### Computed lattice thermal conductivity at 300 K, maximum zone-centre phonon frequency without LO shift and density for crystals of space group Pmn2_1

The table below has 8 crystals of space group Pmn2_1 in it. The columns are lattice thermal conductivity at 300 K, maximum zone-centre phonon frequency without LO shift and density. None of it is measured. It all comes from r2SCAN runs in the unnamed plane-wave code.

```json
[
  {"crystal": "GaAlN2", "lattice thermal conductivity at 300 K (W/(m K))": 138.2, "max. phonon at Γ, no LO shift (cm⁻¹)": 733.6, "density (g/cm³)": 4.76},
  {"crystal": "ZnBeSe2", "lattice thermal conductivity at 300 K (W/(m K))": 17.8, "max. phonon at Γ, no LO shift (cm⁻¹)": 534.6, "density (g/cm³)": 4.87},
  {"crystal": "GaAlP2", "lattice thermal conductivity at 300 K (W/(m K))": 47.2, "max. phonon at Γ, no LO shift (cm⁻¹)": 439.8, "density (g/cm³)": 3.23},
  {"crystal": "AlInP2", "lattice thermal conductivity at 300 K (W/(m K))": 31.3, "max. phonon at Γ, no LO shift (cm⁻¹)": 429.0, "density (g/cm³)": 3.68},
  {"crystal": "GaAlAs2", "lattice thermal conductivity at 300 K (W/(m K))": 37.4, "max. phonon at Γ, no LO shift (cm⁻¹)": 359.3, "density (g/cm³)": 4.48},
  {"crystal": "GaAlSb2", "lattice thermal conductivity at 300 K (W/(m K))": 36.2, "max. phonon at Γ, no LO shift (cm⁻¹)": 317.7, "density (g/cm³)": 4.84},
  {"crystal": "InAlSb2", "lattice thermal conductivity at 300 K (W/(m K))": 13.2, "max. phonon at Γ, no LO shift (cm⁻¹)": 306.0, "density (g/cm³)": 4.98},
  {"crystal": "ZnCdSe2", "lattice thermal conductivity at 300 K (W/(m K))": 5.2, "max. phonon at Γ, no LO shift (cm⁻¹)": 211.6, "density (g/cm³)": 5.44}
]
```

The maximum zone-centre phonon frequency without LO shift runs from 211.6 cm⁻¹ for ZnCdSe2 up to 733.6 cm⁻¹ for GaAlN2. Now compare the maximum zone-centre phonon frequency without LO shift with the lattice thermal conductivity at 300 K. A higher maximum zone-centre phonon frequency without LO shift mostly comes with a higher lattice thermal conductivity at 300 K. But look at ZnBeSe2 and GaAlAs2. ZnBeSe2 has the higher maximum zone-centre phonon frequency without LO shift, 534.6 cm⁻¹ against 359.3 cm⁻¹. Yet its lattice thermal conductivity at 300 K is lower: 17.8 W/(m K) against 37.4 W/(m K).